## Computed transverse speed of sound, maximum zone-centre phonon frequency without LO shift, elastic constant C11 and elastic constant C12 of crystals of space group R-3m that contain oxygen

Each row of the table is one of 18 crystals of space group R-3m that contain oxygen, and the columns give the transverse speed of sound, maximum zone-centre phonon frequency without LO shift, elastic constant C11 and elastic constant C12. All values come from calculations with MACE-MPA-0, run in MACE. Whether each of these crystals can be made is not something these calculations can show. Some exist only on paper.

| crystal | transverse speed of sound (km/s) | max. phonon at Γ, no LO shift (cm⁻¹) | C11 (GPa) | C12 (GPa) |
|---|---|---|---|---|
| Hf2CO | 2.90 | 454 | 381.41 | 145.1 |
| Zr2Hf2GeO10 | 3.35 | 608 | 354.06 | 157.4 |
| Zr5C2O3 | 3.52 | 553 | 369.21 | 179.3 |
| Ti2CO | 4.81 | 556 | 391.28 | 128.8 |
| ErNbO2 | 3.31 | 369 | 384.45 | 174.5 |
| MnCdO2 | 2.77 | 442 | 232.81 | 125.2 |
| Zr2CO | 3.84 | 531 | 357.43 | 163.4 |
| Zr2Hf2NbO10 | 3.48 | 605 | 381.47 | 160.2 |
| Cu3AgO2 | 0.90 | 587 | 93.58 | 67.9 |
| GaIn3Cd2O8 | 2.65 | 590 | 210.03 | 105.3 |
| MgCd4O5 | 2.60 | 461 | 188.41 | 92.9 |
| Mg3ZnSi2O8 | 5.05 | 774 | 295.87 | 102.5 |
| HfNbO4 | 3.31 | 532 | 404.54 | 185.8 |
| Zr2HfNbO8 | 3.47 | 591 | 367.97 | 162.9 |
| AuSbO2 | 1.36 | 451 | 81.05 | 54.4 |
| LiAsO2 | 2.15 | 422 | 124.06 | 58.1 |
| CsBiO2 | 2.03 | 337 | 118.12 | 41.5 |
| LuSiO | 3.26 | 458 | 253.27 | 92.4 |

Of all crystals in the table, Mg3ZnSi2O8 has the highest transverse speed of sound (5.05 km/s) and Cu3AgO2 the lowest (0.90 km/s). As a general tendency, the transverse speed of sound is higher where the elastic constant C11 is higher. Not every pair follows the trend. HfNbO4, whose elastic constant C11 is higher than that of Mg3ZnSi2O8 (404.54 GPa versus 295.87 GPa), has a transverse speed of sound of 3.31 km/s, which is lower than the 5.05 km/s found for Mg3ZnSi2O8. Averaged over the 4 crystals that contain carbon, the transverse speed of sound is 3.77 km/s. For the remaining crystals the mean is 2.83 km/s.